The values of surface energy, ionisation energy, band gap and electron affinity in the table come from PBEsol calculations in the unnamed code on 6 films with (010) faces.

\begin{tabular}{lrrrrrr}
\hline
crystal & crystal structure & film & surface energy (J/m²) & ionisation energy (eV) & band gap (eV) & electron affinity (eV) \\
\hline
GaHO2(010) & Pnma & 5.9 Å & 1.12 & 7.42 & 2.971 & 4.5 \\
Li3AlGa2O6(010) & Cm & 4.6 Å & 0.90 & 6.25 & 2.452 & 3.8 \\
Pb2TeSe(010) & C2/m & 4.4 Å & 0.25 & 4.75 & 1.240 & 3.5 \\
SnPb4TeSe4(010) & R3m & 4.3 Å & 0.27 & 4.66 & 1.278 & 3.4 \\
La2ScInO6(010) & P2\_1/c & 8.5 Å & 1.19 & 5.66 & 2.662 & 3.0 \\
ThZrTiO6(010) & Cm & 7.8 Å & 0.97 & 6.13 & 3.249 & 2.9 \\
\hline
\end{tabular}

Where the surface energy is higher, the band gap is usually larger too. One exception involves La2ScInO6(010) and ThZrTiO6(010). The surface energy of La2ScInO6(010) is higher (1.19 J/m² against 0.97 J/m²), but its band gap is smaller (2.662 eV against 3.249 eV).